A table of lattice parameter a and elastic constant C12 for crystals of space group P3m1 that contain sulfur

For each of 10 crystals of space group P3m1 that contain sulfur, the table shows the lattice parameter a and elastic constant C12. These are calculated values (PBEsol, Quantum ESPRESSO 7.5).

| crystal | a (Å) | C12 (GPa) |
|---|---|---|
| Zn3BeS4 | 3.691 | 59 |
| ZnHgS2 | 3.943 | 51 |
| BeCdSeS | 3.842 | 44 |
| ZnBeS2 | 3.594 | 57 |
| ZnCd2TeS2 | 4.146 | 40 |
| Cd3TeS2 | 4.274 | 41 |
| Zn4TeS3 | 3.909 | 50 |
| ZnCdHgS3 | 4.013 | 47 |
| MgCd2TeS2 | 4.239 | 40 |
| Hg2SeS | 4.247 | 48 |

The elastic constant C12 mostly goes down as the lattice parameter a goes up. ZnHgS2 and BeCdSeS run the other way. The lattice parameter a of ZnHgS2, at 3.943 Å, is larger than the 3.842 Å of BeCdSeS, yet the elastic constant C12 of ZnHgS2 is higher, at 51 GPa against 44 GPa. The mean elastic constant C12 is 42 GPa among the 5 crystals that contain cadmium and 53 GPa among the others.